Below are calculated values of the density and maximum zone-centre phonon frequency without LO shift for 8 crystals of space group Amm2. The method is PET-OMAD-S, and the program is UPET 0.3.1. Unlike the other columns, the mean atomic mass comes from the formula alone.

| crystal | density (g/cm³) | mean atomic mass (u) | max. phonon at Γ, no LO shift (cm⁻¹) |
|---|---|---|---|
| Si5Pb3 | 5.960 | 95.3 | 430 |
| In2Cu3Ag | 9.402 | 88.0 | 189 |
| NaAgCl2 | 3.801 | 50.4 | 210 |
| LiNbS3 | 2.868 | 39.2 | 445 |
| Si5C3 | 2.968 | 22.1 | 829 |
| ZrSi3C4 | 3.930 | 27.9 | 821 |
| TiSi3C4 | 3.391 | 22.5 | 802 |
| HfSi3C4 | 5.508 | 38.8 | 842 |

The maximum zone-centre phonon frequency without LO shift of HfSi3C4 is 842 cm⁻¹, the highest in the table. The maximum zone-centre phonon frequency without LO shift of In2Cu3Ag is 189 cm⁻¹, the lowest. The maximum zone-centre phonon frequency without LO shift and the mean atomic mass tend to move in opposite directions. Where the maximum zone-centre phonon frequency without LO shift is higher, the mean atomic mass is mostly lower. The tendency fails for HfSi3C4 and TiSi3C4. Of the two, HfSi3C4 has the higher maximum zone-centre phonon frequency without LO shift, with 842 cm⁻¹ against 802 cm⁻¹. But the mean atomic mass of HfSi3C4 is higher: 38.8 u against 22.5 u. Along TiSi3C4 802 cm⁻¹, ZrSi3C4 821 cm⁻¹, HfSi3C4 842 cm⁻¹, one element is replaced by the next one down its group. Each step raises the maximum zone-centre phonon frequency without LO shift. The 4 crystals that contain carbon have a mean maximum zone-centre phonon frequency without LO shift of 824 cm⁻¹. For the others, the mean is 318 cm⁻¹.